## Density, mean nearest-neighbour distance and lattice parameter c across crystals of space group P3m1 that contain tellurium

The table lists density, mean nearest-neighbour distance and lattice parameter c for 7 crystals of space group P3m1 that contain tellurium. All values were calculated with TPSS in VASP.

```
crystal,density (g/cm³),mean nearest-neighbour distance (Å),c (Å)
Cd3TeSeS,5.23,2.66,10.839
InAuTeSe,6.83,2.67,7.294
Hg3TeSeS,7.40,2.68,10.945
MgZnTe2,4.51,2.71,7.356
ZnCdTe2,5.53,2.72,7.426
HgZnTe2,6.61,2.72,7.430
CdHgTeSe,6.46,2.74,7.421
```

No crystal here exceeds Hg3TeSeS in lattice parameter c, at 10.945 Å. None falls below InAuTeSe, at 7.294 Å. No clear trend links the density to the lattice parameter c here. Mean lattice parameter c: 9.125 Å for the 4 crystals that contain selenium, 7.404 Å for all others.

These calculations do not show whether all of these crystals can be made. Some exist only on paper.